Computed volume per atom and Young's modulus for a set of crystals of three elements

The table below gives the volume per atom and Young's modulus of 15 crystals of three elements, as calculated with GFN1-xTB in tblite.

```
crystal	volume per atom (Å³)	Young's modulus (GPa)
Ti5C2N3 (C2/m)	9.5	314
ZrV3C4 (Pm-3m)	9.6	305
B5As3N2 (Imm2)	10.0	363
VW3S8 (Pmm2)	16.5	74
Be6TeSe5 (Cm)	17.8	159
ZrWS4 (Pc)	19.3	80
Al5As2P3 (Cm)	21.4	89
Al3As2P (C222)	21.5	82
Al5InP6 (Cm)	22.3	86
Ga5InAs6 (R3)	24.2	71
Si7Ge4Sn3 (Cm)	24.5	87
Si5GeSn2 (R3m)	24.6	75
Ga5SbAs4 (Cm)	25.0	72
In7P6N (Imm2)	25.2	68
CuAg3Br4 (P-43m)	29.6	18
```

A tendency is apparent: the volume per atom is mostly smaller in those crystals where the Young's modulus is higher. Compare Si7Ge4Sn3 and VW3S8: the Young's modulus is higher for Si7Ge4Sn3 (87 GPa against 74 GPa), whereas the volume per atom of Si7Ge4Sn3 is larger (24.5 Å³ against 16.5 Å³). This does not follow the tendency. The values of volume per atom lie between 9.5 Å³, found for Ti5C2N3, and 29.6 Å³, found for CuAg3Br4.